# Single layers that contain sulfur: ionisation energy and minimum direct gap

The following table holds calculated ionisation energy and minimum direct gap for 8 single layers that contain sulfur. We run all calculations with SCAN in VASP 6.6.1. The crystal structures used here are relaxed beforehand with PBE.

```
crystal     ionisation energy (eV)  minimum direct gap (eV)
Hf3SeS5                       6.46                     1.52
WMoS4                         6.06                     1.80
Bi4Se3S3                      6.34                     1.39
Hf2TiSe3S3                    5.92                     0.53
Bi2S3                         6.68                     1.65
ZrSnSe2S2                     6.44                     0.67
Ga2S3                         6.89                     1.12
PtSnS4                        6.45                     2.07
```

Of all crystals in the table, PtSnS4 has the largest minimum direct gap (2.07 eV) and Hf2TiSe3S3 the smallest (0.53 eV). We find no clear link between ionisation energy and minimum direct gap in these data. Hf3SeS5 and ZrSnSe2S2 have nearly the same ionisation energy (6.46 eV and 6.44 eV), but clearly different minimum direct gaps (1.52 eV and 0.67 eV).